In the table below are the minimum direct gaps of 6 crystals of space group R-3m. These values were not taken from elsewhere but calculated by us with r2SCAN in GPAW. We took the crystal structures as relaxed earlier with r2SCAN+D3(BJ). No calculation stands behind the mean atomic mass, which we obtained from the formula of each crystal.

```json
[
  {"crystal": "SnSe2", "mean atomic mass (u)": 92.2, "minimum direct gap (eV)": 0.8},
  {"crystal": "Bi2Te3", "mean atomic mass (u)": 160.2, "minimum direct gap (eV)": 0.7},
  {"crystal": "SnS2", "mean atomic mass (u)": 60.9, "minimum direct gap (eV)": 1.6},
  {"crystal": "CdCl2", "mean atomic mass (u)": 61.1, "minimum direct gap (eV)": 4.3},
  {"crystal": "Bi2Se3", "mean atomic mass (u)": 131.0, "minimum direct gap (eV)": 0.6},
  {"crystal": "B4PN3", "mean atomic mass (u)": 14.5, "minimum direct gap (eV)": 3.2}
]
```

Of all the entries, CdCl2 shows the largest minimum direct gap, namely 4.3 eV, and Bi2Se3 the smallest, namely 0.6 eV. In most cases, the crystals whose mean atomic mass is higher are those whose minimum direct gap is smaller. Against this trend, Bi2Te3 combines a higher mean atomic mass than Bi2Se3 (160.2 u versus 131.0 u) with a minimum direct gap that is larger (0.7 eV versus 0.6 eV).